**Computed band gap and surface energy for a set of films with (11-20) faces**

Using GPAW with LDA, we calculated the band gap and surface energy of 7 films with (11-20) faces. The table summarizes the values.

| crystal | crystal structure | film | band gap (eV) | surface energy (J/m²) |
|---|---|---|---|---|
| LuCoTeSe(11-20) | P3m1 | 5.6 Å | 0.00 | 1.07 |
| Zn4SeS3(11-20) | P3m1 | 3.8 Å | 2.98 | 0.48 |
| InAg2(11-20) | R3m | 6.1 Å | 0.00 | 0.88 |
| K2BrCl(11-20) | R-3m | 4.4 Å | 4.28 | 0.29 |
| WMoN2(11-20) | P6_3/mmc | 7.0 Å | 0.00 | 2.84 |
| MnCdTe2(11-20) | P-3m1 | 8.1 Å | 0.00 | 0.38 |
| SiC(11-20) | R-3m | 6.1 Å | 0.00 | 2.72 |

Of the crystals in the table, WMoN2(11-20) has the highest surface energy, at 2.84 J/m², and K2BrCl(11-20) has the lowest, at 0.29 J/m². In most cases, a larger band gap goes together with a lower surface energy. One exception: Zn4SeS3(11-20) has a larger band gap than MnCdTe2(11-20) (2.98 eV against 0.00 eV), while the surface energy of Zn4SeS3(11-20) is higher (0.48 J/m² against 0.38 J/m²).